For 13 crystals of space group C2 that contain sulfur, we collect here the formation energy and lattice parameter a as calculated with PBE using SIESTA 5.4.2.

| crystal | formation energy (eV/atom) | a (Å) |
|---|---|---|
| Cu4SiCS6 | -0.1399 | 10.80 |
| InAgTeS | -0.3289 | 8.89 |
| SiGe3S8 | -0.3505 | 8.51 |
| SiGe2SnS8 | -0.3562 | 8.59 |
| SiGeSn2S8 | -0.3756 | 8.79 |
| SiSn3S8 | -0.3770 | 8.86 |
| Si2SnS6 | -0.5385 | 11.00 |
| Li4SiCS6 | -0.8147 | 11.93 |
| Na4SiCS6 | -0.8254 | 11.08 |
| LaTa2AlS8 | -1.1115 | 7.87 |
| Li4C2SO5 | -1.6365 | 8.99 |
| Sc4Se2SO3 | -2.5168 | 10.22 |
| Sc4SeS2O3 | -2.5983 | 10.31 |

The largest lattice parameter a in the table belongs to Li4SiCS6 (11.93 Å), and the smallest to LaTa2AlS8 (7.87 Å). Knowing the formation energy of a crystal here tells us little about its lattice parameter a. Taken as a group, the 4 crystals that contain carbon show a mean lattice parameter a of 10.70 Å. For the remaining crystals the mean is 9.23 Å.